Table of electron affinity and band gap for films that contain oxygen

Using Quantum ESPRESSO and PBEsol, we obtained the electron affinity and band gap of 6 films that contain oxygen, listed in the table that follows. We used structures that had previously been relaxed with LDA.

| crystal | crystal structure | film | electron affinity (eV) | band gap (eV) |
|---|---|---|---|---|
| GeO2(101) | rutile | 9.6 Å | 6.204 | 1.3 |
| TiO2(110) | I4_1/amd | 6.6 Å | 4.232 | 2.2 |
| Ta2O5(010) | Cmmm | 19.3 Å | 4.654 | 1.0 |
| CaZrO3(11-20) | P3m1 | 3.5 Å | 1.801 | 3.7 |
| SiO2(110) | C222_1 | 12.9 Å | 4.442 | 2.4 |
| HfSnO4(100) | Cmmm | 13.4 Å | 5.930 | 1.6 |

As a rule, though not a strict one, the band gap decreases as the electron affinity increases. One departure concerns GeO2(101) and Ta2O5(010). With 6.204 eV, GeO2(101) has a larger electron affinity than Ta2O5(010) with 4.654 eV, but its band gap is larger: 1.3 eV compared with 1.0 eV. GeO2(101) has the largest electron affinity in the table, at 6.204 eV, and CaZrO3(11-20) has the smallest electron affinity, at 1.801 eV.